This entry holds the defect formation energy and gap between filled and empty levels of 11 point defects in crystals that contain aluminium, as calculated with PBEsol in VASP 6.6.1.

\begin{tabular}{lrrrr}
\hline
crystal & crystal structure & defect & defect formation energy (eV) & gap between filled and empty levels (eV) \\
\hline
AlGaIn2As4 & R3m & As vacancy (next to 3 Al and 1 Ga), cell of 31 atoms & 3.46 & 0.00 \\
Sc2AlInN4 & R-3m & Sc vacancy, cell of 31 atoms & 9.00 & 0.00 \\
AlIn5Sb6 & Pmm2 & Al-on-In antisite (site 2 of 3), cell of 24 atoms & -0.02 & 0.02 \\
AlGa2InSb4 & Pmm2 & Sb vacancy (next to 2 Al and 2 Ga), cell of 31 atoms & 3.00 & 0.00 \\
Al2In2PN3 & Cm & P vacancy, cell of 31 atoms & 2.16 & 0.00 \\
AlGa3In2P6 & P3m1 & In-on-P antisite (site 5 of 6), cell of 36 atoms & 3.60 & 0.00 \\
Al2GaIn2P5 & I-4m2 & P vacancy (next to 4 Al), cell of 29 atoms & 4.16 & 0.00 \\
AlGaSbP & Cm & Al-on-Ga antisite, −1.5\% biaxial strain in the (10-10) plane, cell of 36 atoms & -0.02 & 0.19 \\
Al2InAsP2 & P3m1 & P vacancy (next to 3 Al and 1 In), cell of 23 atoms & 3.40 & 0.00 \\
AlGaInSb3 & Imm2 & Ga-on-In antisite, cell of 30 atoms & -0.12 & 0.18 \\
AlGa2As3 & Imm2 & As-on-Al antisite, cell of 30 atoms & 2.12 & 0.43 \\
\hline
\end{tabular}

The highest defect formation energy in the table belongs to the Sc vacancy in Sc2AlInN4 (9.00 eV), the lowest to the Ga-on-In antisite in AlGaInSb3 (−0.12 eV). On the whole, the defect formation energy falls as the gap between filled and empty levels rises: where the gap between filled and empty levels is larger, the defect formation energy is mostly lower. The As-on-Al antisite in AlGa2As3 and the Ga-on-In antisite in AlGaInSb3 go against this tendency. The As-on-Al antisite in AlGa2As3 has the larger gap between filled and empty levels (0.43 eV against 0.18 eV), yet its defect formation energy is higher (2.12 eV against −0.12 eV). The mean defect formation energy is 0.71 eV for the 4 crystals that contain antimony and 3.99 eV for the rest. The energies listed are for neutral defects, where atoms are exchanged with the pure elements.